We calculated the density and formation energy of 18 crystals that contain silicon with PW91, using Quantum ESPRESSO 7.5. The results are listed below.

| crystal | structure | density (g/cm³) | formation energy (eV/atom) |
|---|---|---|---|
| Ta2Si3Ge | Amm2 | 9.429 | -0.29 |
| ZrSiC2 | P4/mmm | 5.193 | 0.23 |
| WSi2 | I4/mmm | 9.666 | -0.29 |
| LaRhSi3 | I4mm | 5.943 | -0.82 |
| TiVSi2 | Pmmm | 4.650 | -0.38 |
| Al2Ru3Si | P-3m1 | 8.105 | -0.68 |
| TiMoSi2 | Pmmm | 5.725 | -0.32 |
| W2Si3Ge | Amm2 | 10.259 | -0.17 |
| Si3N4 | I-43d | 3.410 | -1.04 |
| SiC | R3m | 3.173 | -0.28 |
| BaSi2 | P6/mmm | 4.199 | -0.34 |
| TiTaSi2 | Pmmm | 7.718 | -0.36 |
| TiNbSi2 | Pmmm | 5.322 | -0.42 |
| LiHg2Si2 | P4/mbm | 7.699 | 0.21 |
| Mo2Si3Ge | Amm2 | 6.862 | -0.34 |
| LaIrSi3 | I4mm | 7.522 | -0.83 |
| SiC | NiAs type | 3.918 | 0.53 |
| SiC | P6_3mc | 3.173 | -0.28 |

No clear trend links the formation energy to the density across these crystals. The formation energy ranges from -1.04 eV/atom for Si3N4 to 0.53 eV/atom for SiC (NiAs type). The 4 crystals that contain carbon have a mean formation energy of 0.05 eV/atom, the others a mean of -0.43 eV/atom.